Gallium vacancies: calculated gap between filled and empty levels and maximum atomic spin moment

In the table that follows, each of 7 gallium vacancies is listed with its gap between filled and empty levels and maximum atomic spin moment, as calculated in VASP with PBEsol. The calculations were done on structures relaxed beforehand with a separate method, PBE.

\begin{tabular}{lrrrr}
\hline
crystal & crystal structure & defect & gap between filled and empty levels (eV) & max. spin moment of an atom (μB) \\
\hline
YGa9In2N12 & P1 & Ga vacancy (site 4 of 9), cell of 23 atoms & 0.29 & 0.48 \\
GaInN2 & Pmc2\_1 & Ga vacancy, cell of 31 atoms & 0.14 & 0.44 \\
Al2GaP3 & Cm & Ga vacancy (site 2 of 2), cell of 23 atoms & 0.09 & 0.22 \\
GaN & wurtzite & Ga vacancy, cell of 35 atoms & 0.04 & 0.44 \\
AlGaIn2N4 & I-42m & Ga vacancy, cell of 31 atoms & 0.00 & 0.17 \\
AlGaCu2O4 & P-3m1 & Ga vacancy, cell of 31 atoms & 0.00 & 0.24 \\
AlGa2N3 & P6\_3mc & Ga vacancy (site 2 of 2), cell of 47 atoms & 0.00 & 0.42 \\
\hline
\end{tabular}

Broadly speaking, the crystals with a larger maximum atomic spin moment are also those with a larger gap between filled and empty levels, though the link is a tendency rather than a rule. The Ga vacancy in AlGa2N3 and the Ga vacancy in Al2GaP3 go against this tendency. The Ga vacancy in AlGa2N3 has the larger maximum atomic spin moment (0.42 μB against 0.22 μB), yet its gap between filled and empty levels is smaller: 0.00 eV against 0.09 eV. Among the crystals, 4 contain aluminium. Their mean gap between filled and empty levels is 0.02 eV, against 0.16 eV for the others.